PBE calculations in FLEUR MaX-R8.1 gave the densities of states at the Fermi level listed here for 10 crystals that contain zirconium. Relaxation of the structures had been done with PBEsol, ahead of the calculations listed here. The mean atomic mass was not calculated but followed from the formula.

<table>
<tr><th>crystal</th><th>structure</th><th>DOS at the Fermi level (states/eV per atom)</th><th>mean atomic mass (u)</th></tr>
<tr><td>ZrVC2</td><td>P4/mmm</td><td>0.5</td><td>41.5</td></tr>
<tr><td>Ba2ZrNbO6</td><td>P4/mmm</td><td>0.2</td><td>55.5</td></tr>
<tr><td>ZrTaNbVC4</td><td>R3m</td><td>0.4</td><td>58.0</td></tr>
<tr><td>ScZr3HfAlN2</td><td>P3m1</td><td>0.6</td><td>69.0</td></tr>
<tr><td>ZrCo2</td><td>cubic Laves</td><td>1.3</td><td>69.7</td></tr>
<tr><td>ZrWC2</td><td>P4/mmm</td><td>0.4</td><td>74.8</td></tr>
<tr><td>Zr3HfAlInN2</td><td>P3m1</td><td>0.4</td><td>77.7</td></tr>
<tr><td>ZrHfN</td><td>Cmmm</td><td>0.5</td><td>94.6</td></tr>
<tr><td>ZrPbS</td><td>P4/nmm</td><td>0.4</td><td>110.2</td></tr>
<tr><td>ZrCo2Pt2</td><td>I4/mmm</td><td>0.8</td><td>119.8</td></tr>
</table>

The data gave no sign of a clear link between density of states at the Fermi level and mean atomic mass. In density of states at the Fermi level, the table spanned 0.2 states/eV per atom (Ba2ZrNbO6) to 1.3 states/eV per atom (ZrCo2).